# Exercise: effective electron mass and minimum direct gap for crystals that contain oxygen

The table lists the effective electron mass and minimum direct gap of 11 crystals that contain oxygen. All values were calculated with TPSS in VASP. Structure relaxation was done earlier, with PBEsol. Keep in mind that calculations of this kind cannot tell us whether every crystal here can be made. Some are known only on paper.

| crystal | electron mass (mₑ) | minimum direct gap (eV) |
|---|---|---|
| Ge3SnO8 (R-3) | 0.16 | 1.337 |
| Cd2Sb2O7 (Fd-3m) | 0.20 | 0.776 |
| BaSn2PbO6 (P4/mmm) | 0.24 | 2.144 |
| Si2SnPbO8 (Pm) | 0.29 | 0.960 |
| ZrSnPb2O6 (I4mm) | 0.32 | 2.698 |
| Nb2Cd2O7 (Fd-3m) | 0.33 | 2.463 |
| YAl3O6 (R3) | 0.42 | 5.196 |
| Li3SbO4 (Pmn2_1) | 0.53 | 2.936 |
| GeSO3 (P2_1/m) | 0.75 | 3.390 |
| Sc2TaNbO8 (P2) | 1.97 | 3.802 |
| K3Mo2ClO7 (P6_3/mmc) | 3.33 | 3.510 |

Of all the crystals, K3Mo2ClO7 has the largest effective electron mass. It is 3.33 mₑ. At the other end stands Ge3SnO8, with 0.16 mₑ. Sort the crystals by effective electron mass. The minimum direct gap then mostly grows as well. So a larger effective electron mass tends to mean a larger minimum direct gap. The trend fails for GeSO3 and YAl3O6. Their effective electron mass values are 0.75 mₑ and 0.42 mₑ. Their minimum direct gap values are 3.390 eV and 5.196 eV. The minimum direct gap of GeSO3 is smaller, although its effective electron mass is larger.